Computed effective electron mass and band gap for a set of crystals of space group Pm

We compute the effective electron mass and band gap of 10 crystals of space group Pm with LDA, using SIESTA 5.4.2, and collect the results in the table below. A preceding relaxation with r2SCAN provides the crystal structures used here. We obtain the mean atomic mass from the chemical formula, not from the calculations.

```
crystal       electron mass (mₑ)  mean atomic mass (u)  band gap (eV)
ScAl3B4N8                   1.32                 17.57           2.31
Mg3Cd3Te4S2                 0.14                 82.06           0.72
CsKGe2Br6                   0.56                 79.67           2.94
Mn2Cu4SiGeS8                1.36                 45.08           0.35
CsRbGe2Br6                  0.59                 84.31           3.01
Si5GeN8                     0.51                 23.22           3.91
Sc2AlBN4                    1.24                 22.97           1.94
AlGa4In3P8                  0.11                 56.13           0.96
CsNaGe2Br6                  0.57                 78.06           2.85
AlIn2BN4                    0.21                 40.43           1.10
```

- Of all entries, Si5GeN8 shows the largest band gap, at 3.91 eV, while Mn2Cu4SiGeS8 shows the smallest band gap, at 0.35 eV.
- No systematic connection between band gap and effective electron mass appears in these data.
- The band gap grows steadily through CsNaGe2Br6 2.85 eV, CsKGe2Br6 2.94 eV, CsRbGe2Br6 3.01 eV, where a single element descends its group.
- We split the table into the 3 crystals that contain bromine and the others. Their mean band gap is 2.93 eV and 1.61 eV, respectively.

The band gaps here follow LDA, which usually gives smaller values than measurement. The results do not establish that every crystal here can be made, and some are known only from calculations.